Calculations with PBEsol in Quantum ESPRESSO gave the substitution energy, maximum atomic spin moment and maximum gap near the Fermi level of 6 gallium-doped crystals, which are collected in this table.

| crystal | crystal structure | defect | substitution energy (eV) | max. spin moment of an atom (μB) | max. gap near the Fermi level (eV) |
|---|---|---|---|---|---|
| ZrTi3O8 | Pm | Ga-doped, cell of 24 atoms | 6.38 | 0.158 | 2.7 |
| HfTiO4 | P2_12_12 | Ga-doped, cell of 24 atoms | 5.95 | 0.126 | 2.8 |
| Y2Si2O7 | C2/m | Ga-doped, cell of 33 atoms | 5.86 | 0.272 | 4.7 |
| Si3SnO8 | C2 | Ga-doped, cell of 24 atoms | 5.85 | 0.118 | 3.3 |
| Mg2GeSnO6 | R3 | Ga-doped, cell of 40 atoms | 1.98 | 0.092 | 3.1 |
| Ge2SiN4 | Cc | Ga-doped, cell of 28 atoms | 0.80 | 0.086 | 2.5 |

- Where the maximum atomic spin moment was larger, the substitution energy was usually higher too.
- One counterexample was Ga-doped Y2Si2O7, whose maximum atomic spin moment of 0.272 μB was larger than that of Ga-doped ZrTi3O8, at 0.158 μB. Its substitution energy, 5.86 eV, was nevertheless lower than the 6.38 eV found for Ga-doped ZrTi3O8.
- The highest substitution energy in the table, 6.38 eV, was found for Ga-doped ZrTi3O8. The lowest, 0.80 eV, was found for Ga-doped Ge2SiN4.

Defect energies were for neutral defects, with atoms exchanged with the pure elements.